### Crystals that contain zinc and their maximum zone-centre phonon frequency without LO shift, elastic constant C33, density and elastic constant C11

So what's in the table: 12 crystals that contain zinc, with maximum zone-centre phonon frequency without LO shift, elastic constant C33, density and elastic constant C11 for each, worked out using PET-OMAD-S in UPET.

| crystal | max. phonon at Γ, no LO shift (cm⁻¹) | C33 (GPa) | density (g/cm³) | C11 (GPa) |
|---|---|---|---|---|
| SrZn2As2 (P-3m1) | 195.99 | 97 | 5.602 | 116.1 |
| ZnSe (wurtzite) | 213.04 | 120 | 5.357 | 106.1 |
| ZnGa2Pt (P-3m1) | 249.99 | 214 | 9.547 | 74.3 |
| NaZnP (P4/nmm) | 295.87 | 72 | 3.598 | 105.5 |
| MgZn2Se3 (P3m1) | 304.94 | 100 | 4.601 | 90.6 |
| Zn2Cd4Se3S3 (P3m1) | 315.54 | 106 | 5.164 | 80.1 |
| ZnSnAsP (R3m) | 315.81 | 107 | 5.098 | 107.5 |
| Zn3Cd3TeS5 (P3m1) | 330.47 | 110 | 4.869 | 88.7 |
| Zn2CdHgS4 (P3m1) | 333.53 | 125 | 5.394 | 90.8 |
| MgZn2CdS4 (I-42m) | 368.43 | 89 | 3.853 | 83.2 |
| Ca2ZnP2 (I4/mmm) | 422.59 | 107 | 2.752 | 82.9 |
| Zn2WGeO6 (R3) | 845.64 | 133 | 6.765 | 184.0 |

- The highest density in the table belongs to ZnGa2Pt, at 9.547 g/cm³, and the lowest to Ca2ZnP2, at 2.752 g/cm³.
- Roughly speaking, crystals with a higher density tend to have a higher elastic constant C33 too.
- It doesn't hold for SrZn2As2 compared with Zn3Cd3TeS5. Its density is higher (5.602 g/cm³ against 4.869 g/cm³), yet its elastic constant C33, at 97 GPa, is lower than that of Zn3Cd3TeS5, at 110 GPa.